The following table gives calculated values for the mean nearest-neighbour distance, band gap and density of 9 crystals of space group I4_1md. The calculations were carried out in SIESTA 5.4.2 with AM05.

| crystal | mean nearest-neighbour distance (Å) | band gap (eV) | density (g/cm³) |
|---|---|---|---|
| NbAs | 2.609 | 0.000 | 8.1 |
| In2TeS2 | 2.550 | 1.573 | 4.3 |
| NbP | 2.517 | 0.000 | 6.6 |
| Ga2TeS2 | 2.364 | 2.051 | 4.3 |
| Al2TeS2 | 2.348 | 2.560 | 3.2 |
| NbN | 2.207 | 0.242 | 8.3 |
| TaN | 2.204 | 0.528 | 15.2 |
| VSnO4 | 1.936 | 0.000 | 5.8 |
| NbNO | 1.936 | 0.978 | 5.2 |

It is useful to divide the table into two groups. For the 3 crystals that contain sulfur, the mean band gap is 2.061 eV. For the other crystals it is 0.291 eV. In most cases, a crystal whose band gap is larger has a density that is lower. The trend does not hold for TaN and NbP. Although the band gap of TaN is larger (0.528 eV compared with 0.000 eV), its density of 15.2 g/cm³ is higher than the 6.6 g/cm³ of NbP.